I run PBEsol calculations in Quantum ESPRESSO for 9 crystals that contain selenium, and the table shows the resulting density, Young's modulus and linear thermal expansion coefficient at 300 K.

\begin{tabular}{lrrrr}
\hline
crystal & structure & density (g/cm³) & Young's modulus (GPa) & linear thermal expansion at 300 K (×10⁻⁶/K) \\
\hline
CsLiSe & P4/nmm & 4.35 & 32.20 & 30.2 \\
Rb6TeSe2 & Immm & 3.32 & 16.86 & 28.6 \\
K4TeSe & P4/mmm & 2.52 & 20.11 & 26.6 \\
K8SeS3 & Pm-3m & 2.02 & 25.10 & 26.1 \\
SrSe & rock salt & 4.65 & 72.32 & 14.4 \\
BPSe4 & I-4 & 4.45 & 49.89 & 9.9 \\
ZnSe & wurtzite & 5.37 & 73.39 & 7.0 \\
OsSe2 & Pa-3 & 11.07 & 285.96 & 6.2 \\
MgCdSe2 & R3m & 4.50 & 40.86 & 4.5 \\
\hline
\end{tabular}

On the whole, the linear thermal expansion coefficient at 300 K falls as the Young's modulus rises: where the Young's modulus is higher, the linear thermal expansion coefficient at 300 K tends to be smaller. Against this tendency, CsLiSe has a higher Young's modulus than K4TeSe (32.20 GPa against 20.11 GPa) and yet a larger linear thermal expansion coefficient at 300 K (30.2 ×10⁻⁶/K against 26.6 ×10⁻⁶/K). Another exception comes from SrSe and MgCdSe2. The Young's modulus of SrSe is higher, at 72.32 GPa compared with 40.86 GPa for MgCdSe2, but SrSe still shows a linear thermal expansion coefficient at 300 K of 14.4 ×10⁻⁶/K, which is larger than the 4.5 ×10⁻⁶/K of MgCdSe2.